**Point defects in crystals that contain vanadium compared by outward shift of the neighbours and maximum shift of a host atom**

This table gives calculated outward shift of the neighbours and maximum shift of a host atom of 7 point defects in crystals that contain vanadium. The calculations were done with MACE-MPA-0+D3(BJ) in MACE.

| crystal | crystal structure | defect | mean outward shift of neighbours (Å) | max. shift of a host atom (Å) |
|---|---|---|---|---|
| TiVAl2O6 | R-3 | Al-on-V antisite, cell of 40 atoms | -0.140 | 0.143 |
| LuVO4 | I4_1/a | O vacancy, cell of 23 atoms | 0.030 | 0.386 |
| Li4VSbO6 | C2 | O vacancy (site 2 of 3), cell of 35 atoms | 0.099 | 0.318 |
| YVO4 | I4_1/amd | Y vacancy, cell of 35 atoms | 0.112 | 0.191 |
| Mg2V2O7 | C2/m | O vacancy (4-fold site), cell of 32 atoms | 0.243 | 0.684 |
| Cs3ScV2O8 | P-3m1 | O vacancy (4-fold site), cell of 27 atoms | 0.344 | 0.809 |
| MgV2O6 | Amm2 | O vacancy (3-fold site), cell of 35 atoms | 0.392 | 1.350 |

Crystals with larger outward shifts of the neighbours mostly have larger maximum shifts of a host atom as well. The trend does not always hold. The Y vacancy in YVO4 has a larger outward shift of the neighbours than the O vacancy in LuVO4 (0.112 Å against 0.030 Å), yet its maximum shift of a host atom is smaller: 0.191 Å compared with 0.386 Å. The O vacancy in MgV2O6 and the Al-on-V antisite in TiVAl2O6 mark the two ends of the range in outward shift of the neighbours, with 0.392 Å and -0.140 Å.